# Rhodium vacancies: density of states near the Fermi level and defect formation energy

Below are PBE results for 7 rhodium vacancies. The calculations were run in VASP and give the density of states near the Fermi level and defect formation energy of each crystal.

```
crystal,crystal structure,defect,DOS within 0.4 eV of the Fermi level (states/eV per atom),defect formation energy (eV)
Pt2Rh,CdI2 type,"Rh vacancy, +1.5% biaxial strain in the (0001) plane, cell of 26 atoms",1.640,1.28
RhO2,P4_2/mnm,"Rh vacancy, cell of 23 atoms",0.710,2.30
MgRh,CsCl type,"Rh vacancy, cell of 31 atoms",0.689,0.22
Rh3IrO8,C2/m,"Rh vacancy (site 2 of 2), cell of 23 atoms",0.680,4.51
Al4CuRh,I422,"Rh vacancy, cell of 23 atoms",0.417,2.73
Al4RhIr,I4/mmm,"Rh vacancy, cell of 23 atoms",0.396,2.77
LiAl2Rh,I4/mmm,"Rh vacancy, +2% biaxial strain in the (001) plane, cell of 31 atoms",0.367,3.15
```

The defect formation energy of the Rh vacancy in Rh3IrO8 is the highest in this set, at 4.51 eV. At the other end, the Rh vacancy in MgRh has a defect formation energy of 0.22 eV. Crystals with a higher defect formation energy tend to have a lower density of states near the Fermi level. The trend is not strict. An example against the trend is the Rh vacancy in Rh3IrO8. Its defect formation energy of 4.51 eV exceeds the 2.77 eV of the Rh vacancy in Al4RhIr. Its density of states near the Fermi level of 0.680 states/eV per atom is nonetheless higher than that of the Rh vacancy in Al4RhIr, which is 0.396 states/eV per atom.

The defect energies refer to neutral defects. Atoms are taken from or given to the pure elements.